**Crystals that contain oxygen: minimum optical phonon frequency, shear modulus and effective hole mass**

The data set covers 12 crystals that contain oxygen. For each crystal it gives minimum optical phonon frequency, shear modulus and effective hole mass, calculated with PBEsol using VASP.

```
crystal,structure,min. optical phonon at Γ (cm⁻¹),shear modulus (GPa),hole mass (mₑ)
Ta2ZnO6,P4_2/mnm,39.8,84.7,1.9
HfGeO4,I-4m2,141.6,60.3,3.7
SrMnSO6,P312,133.6,62.9,2.5
Li2CdSiO4,C2/m,121.7,38.2,1.3
TiSiO4,Pmmm,-128.4,138.6,2.0
YAsO3,R3m,128.9,21.4,2.3
BaCu2O2,I4_1/amd,38.9,21.9,0.8
ZnSiO3,Pnma,138.1,147.0,2.0
Ca2TiSnO6,P4/mmm,-214.2,95.1,1.1
MgCdO2,I-42d,96.3,30.3,0.8
TiSi3O8,Cmmm,141.8,172.8,1.5
MgP2O6,P4_2/mnm,125.0,141.1,1.6
```

The shear modulus does not follow the minimum optical phonon frequency in any clear way here. Compare HfGeO4 with TiSi3O8. Their minimum optical phonon frequencies nearly match, at 141.6 cm⁻¹ and 141.8 cm⁻¹. Their shear moduli do not, at 60.3 GPa and 172.8 GPa.

A negative value in the phonon table stands for an imaginary frequency. An imaginary frequency means the structure is not stable in this form.